# Crystals of three elements compared by minimum optical phonon frequency and minimum direct gap

The table below gives the minimum optical phonon frequency and minimum direct gap of 17 crystals of three elements, calculated with LDA in Quantum ESPRESSO.

```json
[
  {"crystal": "ZnCdSe2 (R3m)", "min. optical phonon at Γ (cm⁻¹)": 41.3, "minimum direct gap (eV)": 0.55},
  {"crystal": "BaZrS3 (cubic perovskite)", "min. optical phonon at Γ (cm⁻¹)": -60.5, "minimum direct gap (eV)": 0.64},
  {"crystal": "Na2PdC2 (P-3m1)", "min. optical phonon at Γ (cm⁻¹)": 94.1, "minimum direct gap (eV)": 0.76},
  {"crystal": "Na3LiS4 (P-3m1)", "min. optical phonon at Γ (cm⁻¹)": 40.6, "minimum direct gap (eV)": 1.20},
  {"crystal": "LiBS2 (P3m1)", "min. optical phonon at Γ (cm⁻¹)": 123.9, "minimum direct gap (eV)": 1.32},
  {"crystal": "LiGaO2 (P4/mmm)", "min. optical phonon at Γ (cm⁻¹)": 146.5, "minimum direct gap (eV)": 1.59},
  {"crystal": "ZrCoBi (half-Heusler)", "min. optical phonon at Γ (cm⁻¹)": 183.3, "minimum direct gap (eV)": 1.76},
  {"crystal": "TiPtGe (half-Heusler)", "min. optical phonon at Γ (cm⁻¹)": 203.6, "minimum direct gap (eV)": 1.82},
  {"crystal": "MgZrO3 (Amm2)", "min. optical phonon at Γ (cm⁻¹)": -155.3, "minimum direct gap (eV)": 2.33},
  {"crystal": "KNbO3 (P4mm)", "min. optical phonon at Γ (cm⁻¹)": -92.4, "minimum direct gap (eV)": 2.41},
  {"crystal": "GeSnO3 (Amm2)", "min. optical phonon at Γ (cm⁻¹)": -223.1, "minimum direct gap (eV)": 2.78},
  {"crystal": "AlBN2 (P-4m2)", "min. optical phonon at Γ (cm⁻¹)": 431.1, "minimum direct gap (eV)": 2.98},
  {"crystal": "MgZnO2 (R-3m)", "min. optical phonon at Γ (cm⁻¹)": 169.7, "minimum direct gap (eV)": 3.26},
  {"crystal": "PbClF (half-Heusler)", "min. optical phonon at Γ (cm⁻¹)": 56.0, "minimum direct gap (eV)": 3.99},
  {"crystal": "HfSiO4 (I-4m2)", "min. optical phonon at Γ (cm⁻¹)": 178.3, "minimum direct gap (eV)": 4.08},
  {"crystal": "Li2HfO3 (C2/m)", "min. optical phonon at Γ (cm⁻¹)": 233.1, "minimum direct gap (eV)": 4.67},
  {"crystal": "KGaF4 (I-4m2)", "min. optical phonon at Γ (cm⁻¹)": -36.5, "minimum direct gap (eV)": 5.26}
]
```

The highest minimum optical phonon frequency in the table belongs to AlBN2, at 431.1 cm⁻¹, and the lowest to GeSnO3, at -223.1 cm⁻¹. If you look for a link between minimum optical phonon frequency and minimum direct gap in these data, you will not find a clear one. Whenever the phonon table shows a negative frequency, keep in mind that it is really an imaginary one. Its presence means that this form of the structure is not stable.